For 13 crystals that contain oxygen, the table gives longitudinal speed of sound and maximum zone-centre phonon frequency without LO shift as calculated with SevenNet-l3i5 in SevenNet. The mean atomic mass is not a result of the calculations but follows directly from the formula.

<table>
<tr><th>crystal</th><th>structure</th><th>longitudinal speed of sound (km/s)</th><th>mean atomic mass (u)</th><th>max. phonon at Γ, no LO shift (cm⁻¹)</th></tr>
<tr><td>ScAl2GaO6</td><td>R3</td><td>8.59</td><td>26.5</td><td>685</td></tr>
<tr><td>Sn2SeO3</td><td>R-3m</td><td>4.42</td><td>60.7</td><td>530</td></tr>
<tr><td>Nb2CO</td><td>R-3m</td><td>5.01</td><td>53.5</td><td>678</td></tr>
<tr><td>Li2NbPO6</td><td>R3</td><td>5.89</td><td>23.4</td><td>789</td></tr>
<tr><td>CuO</td><td>rock salt</td><td>5.63</td><td>39.8</td><td>338</td></tr>
<tr><td>Hf3NbO8</td><td>Amm2</td><td>4.86</td><td>63.0</td><td>674</td></tr>
<tr><td>Zn2HgO3</td><td>Cm</td><td>4.19</td><td>63.2</td><td>521</td></tr>
<tr><td>ScInO3</td><td>cubic perovskite</td><td>5.61</td><td>41.6</td><td>619</td></tr>
<tr><td>ReW3O12</td><td>P4/mmm</td><td>7.46</td><td>58.1</td><td>976</td></tr>
<tr><td>BaSrTiNbO6</td><td>F-43m</td><td>6.80</td><td>46.2</td><td>673</td></tr>
<tr><td>ScTaO4</td><td>P2_1/c</td><td>6.95</td><td>48.3</td><td>822</td></tr>
<tr><td>Gd2TiAlO6</td><td>P4/mmm</td><td>6.56</td><td>48.5</td><td>781</td></tr>
<tr><td>ZnCuSn2O4</td><td>P4mm</td><td>4.40</td><td>53.8</td><td>473</td></tr>
</table>

The longitudinal speed of sound is highest for ScAl2GaO6 (8.59 km/s) and lowest for Zn2HgO3 (4.19 km/s). The maximum zone-centre phonon frequency without LO shift and the longitudinal speed of sound tend to rise together: a crystal whose maximum zone-centre phonon frequency without LO shift is higher usually has a higher longitudinal speed of sound. Sn2SeO3 runs against this: its maximum zone-centre phonon frequency without LO shift is higher than that of CuO (530 cm⁻¹ against 338 cm⁻¹), yet its longitudinal speed of sound, 4.42 km/s, is lower than the 5.63 km/s of CuO. The 3 crystals that contain scandium have a mean longitudinal speed of sound of 7.05 km/s, the others one of 5.52 km/s.